### Overview of gap between filled and empty levels and defect formation energy in point defects in crystals that contain tungsten

This table collects calculated gap between filled and empty levels and defect formation energy for 9 point defects in crystals that contain tungsten, obtained with PBEsol in VASP 6.6.1.

| crystal | crystal structure | defect | gap between filled and empty levels (eV) | defect formation energy (eV) |
|---|---|---|---|---|
| Ba2ZnWO6 | Fm-3m | Zn-on-Ba antisite, cell of 30 atoms | 2.56 | 5.59 |
| WMo2S6 | – | Mo-on-W antisite, sheet, cell of 36 atoms | 1.76 | -0.19 |
| SrWO4 | I4_1/a | O vacancy, cell of 23 atoms | 1.73 | 5.52 |
| W2MoS6 | – | Mo-on-S antisite (next to 2 Mo and 1 W), sheet, cell of 27 atoms | 0.27 | 5.83 |
| WSe2 | – | Se-on-W antisite, sheet, cell of 36 atoms | 0.26 | 5.72 |
| Ba2SrWO6 | R-3 | W-on-Ba antisite, cell of 30 atoms | 0.08 | 6.50 |
| TiWAs2 | Imm2 | W vacancy, +1% biaxial strain in the (010) plane, cell of 35 atoms | 0.00 | 1.49 |
| WMo2Si6 | C222 | Si-on-W antisite, cell of 36 atoms | 0.00 | 4.32 |
| WO3 | ReO3 type | O interstitial, cell of 33 atoms | 0.00 | 3.50 |

The defect formation energy does not follow the gap between filled and empty levels in any clear way here.